## Point defects in crystals that contain rhodium: calculated change in volume per atom and distance to the site's neighbours

The change in volume per atom and distance to the site's neighbours shown in the table for 8 point defects in crystals that contain rhodium are not measured but computed, using PBE as implemented in VASP 6.6.1.

```
crystal     crystal structure                      defect  change in volume (%)  mean distance to neighbours (Å)
ScRh3B                  Pm-3m                      25% Ti                -0.924                             2.86
Al3Rh                  P4/mmm  Ni-doped, cell of 32 atoms                -0.816                             2.65
RhF3                     R-3c                     4.17% O                -0.296                             1.88
YRh2              cubic Laves                    12.5% La                 0.904                             3.20
Rh3IrO8                  C2/m  In-doped, cell of 24 atoms                 3.207                             2.12
Zr2Rh2BiSb                R3m  Pb-doped, cell of 24 atoms                 0.082                             2.81
AlRh                CsCl type                    6.25% Mo                 1.385                             2.63
Ti3Rh5                   Pbam                    16.7% Hf                 1.953                             2.83
```

The two ends of the table in distance to the site's neighbours are YRh2 with 12.5% La, with 3.20 Å, and RhF3 with 4.17% O, with 1.88 Å, the former having the largest distance to the site's neighbours and the latter the smallest distance to the site's neighbours. Knowing the change in volume per atom of a crystal in this table tells us little about its distance to the site's neighbours, since the two are not related in any evident way.